All the values in the table below come from calculations, not measurements: r2SCAN in the unnamed code was used to work out the volume per atom and density of 8 crystals of four elements.

```
crystal              volume per atom (Å³)  density (g/cm³)
Ti2NiPtSi2 (Pmn2_1)                13.903             8.08
Cs2PtCl3F3 (Fmm2)                  26.220             4.39
Ba2HfTiO6 (P4mm)                   13.797             7.19
Ca3TiAs2C (P-6m2)                  23.316             3.36
Cs2AgBiCl6 (Fm-3m)                 31.627             4.18
BaZr2PbO6 (I-42m)                  14.495             7.14
Ta2VMoC2 (P3m1)                    12.737            11.58
AlGaIn4Sb6 (P3m1)                  33.180             5.37
```

Of the crystals in the table, Ta2VMoC2 has the highest density, at 11.58 g/cm³, and Ca3TiAs2C has the lowest, at 3.36 g/cm³. Broadly speaking, where the density is higher, the volume per atom is smaller.

Compare AlGaIn4Sb6 with Ca3TiAs2C. Although AlGaIn4Sb6 has the higher density of the two (5.37 g/cm³ and 3.36 g/cm³), its volume per atom of 33.180 Å³ is larger than the 23.316 Å³ of Ca3TiAs2C. Although the atoms in AlGaIn4Sb6 take up more room than those in Ca3TiAs2C, AlGaIn4Sb6 is denser. This is because its mean atomic mass is 107.2 u, compared with 47.1 u for Ca3TiAs2C, and density is simply mean atomic mass over volume per atom.